## Band gap and effective electron mass of crystals of space group P4mm

This table gives 6 crystals of space group P4mm with their band gap and effective electron mass, calculated in SIESTA with PBE. All structures had been relaxed with PBEsol before these calculations.

```json
[
  {"crystal": "Mg2ZnCdO4", "band gap (eV)": 0.7, "electron mass (mₑ)": 0.246},
  {"crystal": "Ba2Sr2ZrHf3O12", "band gap (eV)": 3.5, "electron mass (mₑ)": 0.475},
  {"crystal": "Ba2Sr2Zr3HfO12", "band gap (eV)": 3.3, "electron mass (mₑ)": 0.485},
  {"crystal": "BaZrCl2O2", "band gap (eV)": 1.8, "electron mass (mₑ)": 0.737},
  {"crystal": "BaHfCl2O2", "band gap (eV)": 2.0, "electron mass (mₑ)": 0.762},
  {"crystal": "ZrTi2Pb3O9", "band gap (eV)": 1.6, "electron mass (mₑ)": 0.810}
]
```

ZrTi2Pb3O9 has the largest effective electron mass at 0.810 mₑ. Mg2ZnCdO4 has the smallest effective electron mass at 0.246 mₑ. Sorting by effective electron mass gives no clear trend in band gap.